Below are the lattice parameter a, elastic constant C12, shear modulus and elastic constant C11 of 7 crystals with the wurtzite structure. They were calculated with SIESTA, using RPBE.

| crystal | a (Å) | C12 (GPa) | shear modulus (GPa) | C11 (GPa) |
|---|---|---|---|---|
| MgTe | 4.672 | 27.33 | 11.9 | 49.9 |
| CdTe | 4.731 | 28.73 | 12.4 | 52.0 |
| HgTe | 4.727 | 36.79 | 13.7 | 63.5 |
| ZnTe | 4.426 | 30.97 | 21.8 | 72.7 |
| AlSb | 4.428 | 29.88 | 29.7 | 90.7 |
| GaP | 3.939 | 44.78 | 47.6 | 142.6 |
| GaN | 3.258 | 98.26 | 94.3 | 291.4 |

At 4.731 Å, CdTe showed the largest lattice parameter a of the table. GaN showed the smallest lattice parameter a, at 3.258 Å. Elastic constant C11 and lattice parameter a tended to move in opposite directions: where the elastic constant C11 was higher, the lattice parameter a was mostly smaller. One exception was CdTe: its elastic constant C11 was higher than that of MgTe (52.0 GPa against 49.9 GPa), yet its lattice parameter a was larger (4.731 Å against 4.672 Å). Averaged over the 4 crystals that contain tellurium, the lattice parameter a was 4.639 Å. For the remaining crystals the mean was 3.875 Å. For ZnTe 4.426 Å, CdTe 4.731 Å, HgTe 4.727 Å, in which one element moved down its group, the lattice parameter a did not follow a single direction.